### Defect formation energy, maximum shift of a host atom and outward shift of the neighbours across gallium vacancies

What follows are the calculated defect formation energy, maximum shift of a host atom and outward shift of the neighbours of 8 gallium vacancies. The method was r2SCAN+D3(BJ), and the program was VASP.

| crystal | crystal structure | defect | defect formation energy (eV) | max. shift of a host atom (Å) | mean outward shift of neighbours (Å) |
|---|---|---|---|---|---|
| GaInS2 | P6_3mc | Ga vacancy, cell of 31 atoms | 2.9 | 1.17 | -0.528 |
| Ga4Se3S | P3m1 | Ga vacancy (site 1 of 8), cell of 47 atoms | 2.7 | 2.22 | -0.652 |
| GaInSe2 | P3m1 | Ga vacancy (site 2 of 2), cell of 31 atoms | 2.5 | 1.13 | -0.531 |
| Ga4Te3Se | P3m1 | Ga vacancy (site 2 of 4), cell of 31 atoms | 2.2 | 1.21 | -0.515 |
| Ga3InTe2S2 | P3m1 | Ga vacancy (site 2 of 3), cell of 31 atoms | 2.4 | 0.91 | -0.308 |
| NbGaSe2S2 | Pm | Ga vacancy, cell of 23 atoms | 2.6 | 0.63 | -0.172 |
| Ga3InS4 | P3m1 | Ga vacancy (site 2 of 3), cell of 31 atoms | 3.7 | 0.69 | 0.005 |
| Ga8Te2Se3S3 | P1 | Ga vacancy (site 5 of 8), cell of 31 atoms | 2.5 | 1.20 | -0.237 |

In most cases, the crystals with the larger outward shift of the neighbours show the smaller maximum shift of a host atom. Compare the Ga vacancy in Ga4Te3Se with the Ga vacancy in GaInSe2. The outward shift of the neighbours is -0.515 Å for the Ga vacancy in Ga4Te3Se and -0.531 Å for the Ga vacancy in GaInSe2. The maximum shift of a host atom is 1.21 Å for the Ga vacancy in Ga4Te3Se and 1.13 Å for the Ga vacancy in GaInSe2. So the Ga vacancy in Ga4Te3Se has the larger outward shift of the neighbours but the larger maximum shift of a host atom. The outward shift of the neighbours is largest for the Ga vacancy in Ga3InS4 (0.005 Å) and smallest for the Ga vacancy in Ga4Se3S (-0.652 Å). The defects are all neutral. Their energies are given for atoms exchanged with the pure elements.